**Fermi velocity and density of states near the Fermi level of crystals that contain tellurium**

This table holds calculated Fermi velocity and density of states near the Fermi level of 8 crystals that contain tellurium. Method: r2SCAN+rVV10, program: VASP. Before these calculations, each structure was relaxed with r2SCAN+D3(BJ). Mean atomic masses come from the formulas, not from the calculations.

```
crystal            mean Fermi velocity (×10⁵ m/s)  mean atomic mass (u)  DOS within 0.2 eV of the Fermi level (states/eV per atom)
SiTe2 (CdI2 type)                            5.23                    94                                                        0.4
NbTeS (R3m)                                  2.08                    84                                                        1.0
TiTe2 (CdI2 type)                            4.06                   101                                                        0.4
GeTeSe (P3m1)                                5.72                    93                                                        0.5
HfTe2 (CdI2 type)                            3.70                   145                                                        0.2
VTe2 (CdI2 type)                             2.44                   102                                                        0.7
CuTe (Pmmn)                                  7.64                    96                                                        0.3
TaTeS (R3m)                                  2.46                   114                                                        0.8
```

Crystals with a higher Fermi velocity mostly have a lower density of states near the Fermi level. Compare GeTeSe and HfTe2: the Fermi velocity is higher for GeTeSe (5.72 ×10⁵ m/s, against 3.70 ×10⁵ m/s), but the density of states near the Fermi level is higher (0.5 states/eV per atom, against 0.2 states/eV per atom).